## Computed values of mean nearest-neighbour distance and formation energy for crystals that contain tungsten

Listed here are 14 crystals that contain tungsten together with their mean nearest-neighbour distance and formation energy, each value having been calculated at the revPBE level in SIESTA 5.4.2.

| crystal | structure | mean nearest-neighbour distance (Å) | formation energy (eV/atom) |
|---|---|---|---|
| Li2HfWO6 | P4/m | 2.0402 | -2.4825 |
| VWO4 | Cmmm | 1.9767 | -2.1333 |
| WO3 | P6/mmm | 1.9248 | -2.0250 |
| VWO5 | I4mm | 1.8397 | -2.0087 |
| WSnO5 | I4mm | 1.8811 | -1.5046 |
| WMo7N8 | Cm | 2.1616 | -0.4728 |
| NbRe2WP4 | Pmm2 | 2.4732 | -0.3959 |
| WP | WC type | 2.4785 | -0.3818 |
| Ta3WMoC5 | Imm2 | 2.2166 | -0.3430 |
| Ta3W2C5 | Immm | 2.2163 | -0.3184 |
| TaWC2 | P4/mmm | 2.2168 | -0.2244 |
| NbWMo2 | P2/m | 2.7716 | -0.0674 |
| Nb2W3 | I4/mmm | 2.7942 | -0.0448 |
| NbW2 | CdI2 type | 2.7529 | 0.3764 |

The formation energy ranges from -2.4825 eV/atom for Li2HfWO6 to 0.3764 eV/atom for NbW2. A higher formation energy is usually accompanied by a larger mean nearest-neighbour distance in this table. Not every crystal fits. VWO5 has a higher formation energy than Li2HfWO6 (-2.0087 eV/atom against -2.4825 eV/atom), but a smaller mean nearest-neighbour distance (1.8397 Å against 2.0402 Å). Similarly, whereas Ta3W2C5 has a higher formation energy than NbRe2WP4 (-0.3184 eV/atom and -0.3959 eV/atom respectively), the mean nearest-neighbour distance of Ta3W2C5 is smaller than that of NbRe2WP4, with values of 2.2163 Å and 2.4732 Å. For the 5 crystals that contain oxygen, the formation energy averages -2.0308 eV/atom. The other crystals have a mean value of -0.2080 eV/atom.